### Effective hole mass and mean nearest-neighbour distance of crystals that contain oxygen

Below are effective hole mass and mean nearest-neighbour distance of 7 crystals that contain oxygen. All values come from r2SCAN calculations in VASP.

| crystal | structure | hole mass (mₑ) | mean nearest-neighbour distance (Å) |
|---|---|---|---|
| HgSiH2O4 | Pmc2_1 | 1.6 | 1.4139 |
| BaTiO3 | I4/m | 2.2 | 1.9775 |
| Na2TaNbO6 | C2 | 2.5 | 2.0374 |
| GaInAg2O4 | P2/m | 0.7 | 2.0476 |
| Sc4ZnCdO8 | F-43m | 1.0 | 2.0866 |
| BaHf2SnO6 | P4/mmm | 0.5 | 2.2304 |
| Sr3PbO4 | Pm-3m | 0.2 | 2.5885 |

The mean nearest-neighbour distance ranges from 1.4139 Å for HgSiH2O4 to 2.5885 Å for Sr3PbO4. A larger effective hole mass generally goes with a smaller mean nearest-neighbour distance in this set. Na2TaNbO6 departs from this. Its effective hole mass is larger than that of HgSiH2O4 (2.5 mₑ against 1.6 mₑ), yet its mean nearest-neighbour distance is larger (2.0374 Å against 1.4139 Å).